For this screening we calculated the density of states near the Fermi level, mean nearest-neighbour distance and density of 11 crystals that contain iridium using MS-B86bl as implemented in VASP, and the results are collected in the table. One column, the mean atomic mass, is simply worked out from the formula rather than calculated.

\begin{tabular}{lrrrrr}
\hline
crystal & structure & mean atomic mass (u) & DOS within 0.2 eV of the Fermi level (states/eV per atom) & mean nearest-neighbour distance (Å) & density (g/cm³) \\
\hline
Ti2IrSi2 & P4/mbm & 69 & 0.480 & 2.462 & 7.8 \\
Ba2IrO4 & I4/mmm & 76 & 0.542 & 2.229 & 8.1 \\
Al2Ir & P-62m & 82 & 0.251 & 2.580 & 9.4 \\
TiAlCuIr & F-43m & 83 & 0.758 & 2.627 & 9.8 \\
AlFeNiIr & Pmmm & 83 & 0.586 & 2.559 & 11.0 \\
AlCoNiIr & Pmmm & 84 & 0.721 & 2.546 & 11.4 \\
IrO2 & rutile & 75 & 0.487 & 1.971 & 11.5 \\
AlNiCuIr & Pmmm & 85 & 0.430 & 2.514 & 11.5 \\
TaAlCoIr & P4mm & 115 & 0.572 & 2.551 & 14.0 \\
TiIr3 & Cu3Au type & 156 & 0.661 & 2.713 & 18.4 \\
TiIr7 & Fm-3m & 174 & 0.575 & 2.707 & 20.6 \\
\hline
\end{tabular}

TiIr3 stands out with the largest mean nearest-neighbour distance in the table (2.713 Å), and IrO2 has the smallest mean nearest-neighbour distance (1.971 Å). The mean nearest-neighbour distance and the mean atomic mass follow each other fairly well. A larger mean nearest-neighbour distance usually means a higher mean atomic mass. An exception to this trend shows up with Al2Ir and AlNiCuIr. Although Al2Ir has the larger mean nearest-neighbour distance of the two (2.580 Å against 2.514 Å), its mean atomic mass is lower, at 82 u against 85 u.